A table of outward shift of the neighbours, maximum shift of a host atom and defect formation energy for point defects in crystals that contain titanium

For 14 point defects in crystals that contain titanium I computed the outward shift of the neighbours, maximum shift of a host atom and defect formation energy with PET-OMat-S in UPET. The table gives the results.

| crystal | crystal structure | defect | mean outward shift of neighbours (Å) | max. shift of a host atom (Å) | defect formation energy (eV) |
|---|---|---|---|---|---|
| TiPtSi | half-Heusler | Pt vacancy, cell of 23 atoms | -0.1 | 0.27 | 3.4 |
| HfTiN | Cmmm | Ti-on-Hf antisite, cell of 24 atoms | 0.0 | 0.06 | 0.1 |
| Ti4As3 | I-43d | Ti vacancy, cell of 27 atoms | 0.0 | 0.07 | -0.3 |
| TiTaSi4 | P2_1/m | Si vacancy (site 4 of 4), cell of 23 atoms | 0.0 | 0.12 | 0.9 |
| Ti2AlC | P6_3/mmc | Ti-on-Al antisite, cell of 32 atoms | 0.0 | 0.07 | 1.1 |
| Ti3WC2 | Ima2 | Ti-on-W antisite, cell of 24 atoms | 0.0 | 0.04 | -0.6 |
| ZrHfTi2N4 | Pmmm | Hf vacancy, cell of 31 atoms | 0.0 | 0.14 | 3.6 |
| Ti2AlCu | P4/mmm | Ti-on-Cu antisite, cell of 32 atoms | 0.0 | 0.04 | 0.8 |
| HfTi3N4 | P4/mmm | Hf vacancy, cell of 31 atoms | 0.0 | 0.11 | 3.5 |
| ZrTiPb2O6 | P4mm | Pb vacancy (site 2 of 2), cell of 29 atoms | 0.0 | 0.71 | 4.5 |
| TiNbCo4 | F-43m | Nb-on-Co antisite, cell of 24 atoms | 0.0 | 0.12 | 1.0 |
| TiVCN | P4/mmm | N-on-C antisite, cell of 32 atoms | 0.1 | 0.11 | -1.4 |
| HfTi2N3 | I4/mmm | Hf vacancy, cell of 29 atoms | 0.1 | 0.13 | 3.1 |
| TiZn2O4 | P4_122 | Zn-on-Ti antisite, cell of 28 atoms | 0.1 | 0.13 | 7.9 |

As a tendency, I see a larger maximum shift of a host atom in the crystals whose defect formation energy is higher. Compared with the N-on-C antisite in TiVCN, the Ti-on-Cu antisite in Ti2AlCu has a higher defect formation energy (0.8 eV against -1.4 eV) and still a maximum shift of a host atom that is smaller (0.04 Å against 0.11 Å).

All defects are neutral. Their energies are for atoms exchanged with the pure elements.